The following table gathers 16 crystals of space group P6_3mc, together with their minimum direct gaps as calculated at the HSE06 level in VASP. Before these calculations, all structures were relaxed with a different method, r2SCAN. The mean atomic mass is included for comparison. It follows from the formula rather than from any calculation.

\begin{tabular}{lrr}
\hline
crystal & minimum direct gap (eV) & mean atomic mass (u) \\
\hline
MgS & 4.6 & 28.2 \\
AlGaInN3 & 2.1 & 42.3 \\
GeC & 4.2 & 42.3 \\
ZnS & 3.4 & 48.7 \\
AlGaInP3 & 1.9 & 50.7 \\
SrSnO3 & 4.1 & 50.9 \\
LiMgSb & 2.0 & 51.0 \\
SrSnS3 & 1.2 & 60.5 \\
SnC & 1.7 & 65.4 \\
CdS & 2.2 & 72.2 \\
AlGaInAs3 & 1.0 & 72.7 \\
CaAlBiO & 1.4 & 73.0 \\
KSnAs & 0.9 & 77.6 \\
Ga4SbAs3 & 0.9 & 78.2 \\
LiCdSb & 0.7 & 80.4 \\
AlGaInSb3 & 0.5 & 96.1 \\
\hline
\end{tabular}

If you plot the minimum direct gap against the mean atomic mass, most points follow a falling trend, so a higher mean atomic mass usually means a smaller minimum direct gap. Not every pair follows the trend. Compare SrSnO3 and AlGaInN3: the mean atomic mass is 50.9 u for SrSnO3 and 42.3 u for AlGaInN3, while the minimum direct gap is 4.1 eV and 2.1 eV, so here the minimum direct gap is larger for the crystal whose mean atomic mass is higher. A further exception is CdS. Its mean atomic mass of 72.2 u is higher than that of AlGaInP3, which has 50.7 u, but its minimum direct gap is larger, at 2.2 eV compared with 1.9 eV. Although the mean atomic mass of AlGaInP3 (50.7 u) is close to that of SrSnO3 (50.9 u), the minimum direct gap is 1.9 eV for AlGaInP3 and 4.1 eV for SrSnO3.